Using r2SCAN in VASP 6.6.1, the density and volume per atom were calculated for 9 crystals of two elements, and these values make up the table below. It should be said that the mean atomic mass does not come from the calculations but simply from the formula of each crystal.

| crystal | mean atomic mass (u) | density (g/cm³) | volume per atom (Å³) |
|---|---|---|---|
| CsH (zinc blende) | 67 | 2.6 | 42.7 |
| VGe3 (Pm-3n) | 67 | 7.1 | 15.8 |
| WS2 (cubic Laves) | 83 | 9.4 | 14.7 |
| TaAs (I4_1md) | 128 | 12.2 | 17.4 |
| Pt3B (P6_3/mmc) | 149 | 16.6 | 14.9 |
| SrTe (zinc blende) | 108 | 3.5 | 51.7 |
| SiS2 (P2_1/c) | 31 | 2.1 | 24.3 |
| NiGe (P4/mmm) | 66 | 8.7 | 12.6 |
| La3Te4 (I-43d) | 132 | 6.7 | 32.7 |

The density and the volume per atom appear to be inversely linked, since a higher density generally comes with a smaller volume per atom in this set. An example that breaks the trend is TaAs, whose density of 12.2 g/cm³ is higher than the 8.7 g/cm³ of NiGe, but whose volume per atom of 17.4 Å³ is larger than the 12.6 Å³ of NiGe. Although TaAs has the larger volume per atom, it is the denser of the two. This is because its atoms are heavier on average, at 128 u compared with 66 u for NiGe, and density is the mean atomic mass divided by the volume per atom. Of all the crystals in the table, Pt3B has the highest density at 16.6 g/cm³, while SiS2 has the lowest density at 2.1 g/cm³.